**Crystals of space group Pmm2: calculated volume per atom and maximum zone-centre phonon frequency without LO shift**

The table below lists the calculated volume per atom and maximum zone-centre phonon frequency without LO shift of 8 crystals of space group Pmm2. All values were obtained with PBE in VASP.

```
crystal     volume per atom (Å³)  max. phonon at Γ, no LO shift (cm⁻¹)
BC2N                        5.93                               1213.91
B4P3N                      10.23                                889.48
Nb2CN                      11.23                                600.50
Zr3HfO8                    11.47                                678.37
BaSrHfTiO6                 13.68                                761.97
YTaPb2O6                   16.46                                802.42
Si7Ge                      20.79                                494.01
BeCdTeSe                   25.90                                450.40
```

As a rule, though not without exceptions, a higher maximum zone-centre phonon frequency without LO shift goes along with a smaller volume per atom in this set. Compare YTaPb2O6 with Nb2CN. The maximum zone-centre phonon frequency without LO shift is higher for YTaPb2O6 (802.42 cm⁻¹ against 600.50 cm⁻¹), but the volume per atom of YTaPb2O6 is larger (16.46 Å³ against 11.23 Å³).